Runs with r2SCAN+rVV10 in VASP give the band gaps of 8 crystals that contain nitrogen shown below. The geometries are those relaxed beforehand with PBEsol. The formula alone fixes the mean atomic mass, so no calculation enters that column.

| crystal | band gap (eV) | mean atomic mass (u) |
|---|---|---|
| Ta4Nb2C3N3 (P-62m) | 0.0 | 82.3 |
| VWCN (R3m) | 0.0 | 65.2 |
| MoN (wurtzite) | 0.0 | 55.0 |
| Sr2TaGaN4 (P4mm) | 1.2 | 60.2 |
| Ga3InN4 (Pmn2_1) | 1.4 | 47.5 |
| ZrSi2N4 (Pm) | 2.5 | 29.1 |
| Si5GeN8 (I-4) | 4.2 | 23.2 |
| BN (wurtzite) | 5.7 | 12.4 |

As a rule, where the mean atomic mass is higher, the band gap is smaller. Compare Sr2TaGaN4 with MoN: the mean atomic mass of Sr2TaGaN4 is higher at 60.2 u (against 55.0 u), but its band gap of 1.2 eV is larger than the 0.0 eV of MoN.